Calculated change in volume per atom, distance to the site's neighbours and maximum gap near the Fermi level of point defects in crystals that contain sulfur

You'll find 13 point defects in crystals that contain sulfur listed below together with their change in volume per atom, distance to the site's neighbours and maximum gap near the Fermi level, each calculated with HSE06 using the unnamed plane-wave code.

```
crystal	crystal structure	defect	change in volume (%)	mean distance to neighbours (Å)	max. gap near the Fermi level (eV)
PbS	rock salt	12.5% Mg	-3.98	2.794	0.78
PdS	P4_2/m	O-doped, cell of 32 atoms	-2.32	2.179	0.89
ZnCu2GeS4	Pmn2_1	Si-doped, cell of 32 atoms	-0.79	2.147	1.98
AlAg2BS4	I-4	Ga-doped, cell of 40 atoms	2.83	2.263	3.11
Mg2AlAgS4	I-42m	Cu-doped, cell of 40 atoms	-1.09	2.334	2.33
Pb7Se2S5	P-1	Al-doped, cell of 28 atoms	-0.30	2.762	1.08
AgSbS	Pnma	O-doped, cell of 24 atoms	-2.86	2.299	0.80
CdS	wurtzite	Lu-doped, cell of 36 atoms	1.75	2.568	2.17
In2SeS2	I4_1md	Po-doped, cell of 40 atoms	1.91	2.883	2.37
Cu2ZnSnS4	I-42m	Si-doped, cell of 32 atoms	-2.38	2.165	1.49
SnS	Pnma	Be-doped, cell of 32 atoms	-0.04	2.033	1.42
AgCSN	Pnnm	6.25% Se	0.64	1.815	3.38
CuBS2	I-42d	Ag-doped, cell of 40 atoms	1.43	2.440	2.78
```

In most cases a larger change in volume per atom goes with a larger maximum gap near the Fermi level, although there are exceptions. Take Po-doped In2SeS2 and AgCSN with 6.25% Se, which do not fit: the change in volume per atom of Po-doped In2SeS2 is larger (1.91 %, against 0.64 % for AgCSN with 6.25% Se), whilst its maximum gap near the Fermi level is smaller (2.37 eV, against 3.38 eV). The change in volume per atom is largest for Ga-doped AlAg2BS4, at 2.83 %, and smallest for PbS with 12.5% Mg, at −3.98 %.